**Computed lattice parameter c and elastic constant C11 for a set of crystals of space group R3m**

The 9 crystals of space group R3m considered here were each calculated with PW91, using SIESTA 5.4.2, and their lattice parameter c and elastic constant C11 are collected in the table.

| crystal | c (Å) | C11 (GPa) |
|---|---|---|
| Mg2SeS | 20.391 | 78.2 |
| Hg2SeS | 21.299 | 73.1 |
| In2SbP | 21.988 | 77.8 |
| AlInO3 | 18.169 | 277.6 |
| MgGeN2 | 16.396 | 223.9 |
| MgSnN2 | 17.089 | 195.2 |
| ZnGeN2 | 15.966 | 255.1 |
| TiWCN | 15.159 | 530.2 |
| Cd2SeS | 21.050 | 76.6 |

Crystals with a higher elastic constant C11 tend to have a smaller lattice parameter c, although the trend is not without exceptions. An exception is AlInO3. Its elastic constant C11 (277.6 GPa) is higher than that of MgGeN2 (223.9 GPa), yet its lattice parameter c, 18.169 Å, is larger than the 16.396 Å of MgGeN2.